Crystals of space group Pa-3: elastic constant C12 and shear modulus

Here we give the elastic constant C12 and shear modulus of 7 crystals of space group Pa-3. The values come from MACE-MPA-0 calculations in MACE 0.3.16. Unlike the other columns, the mean atomic mass follows directly from the formula.

| crystal | C12 (GPa) | shear modulus (GPa) | mean atomic mass (u) |
|---|---|---|---|
| SnP2 | 29.36 | 35.9 | 60.22 |
| AlSb | 34.13 | 22.8 | 74.37 |
| AlAs | 41.65 | 34.6 | 50.95 |
| AlP | 55.95 | 40.9 | 28.98 |
| PtP2 | 77.25 | 106.9 | 85.68 |
| AlN | 79.80 | 114.8 | 20.49 |
| TaO2 | 233.03 | 66.7 | 70.98 |

The elastic constant C12 and the shear modulus tend to rise together. A higher elastic constant C12 usually comes with a higher shear modulus. SnP2 and AlSb are a counterexample. With 34.13 GPa against 29.36 GPa, AlSb has the higher elastic constant C12. But its shear modulus is lower: 22.8 GPa, against 35.9 GPa for SnP2.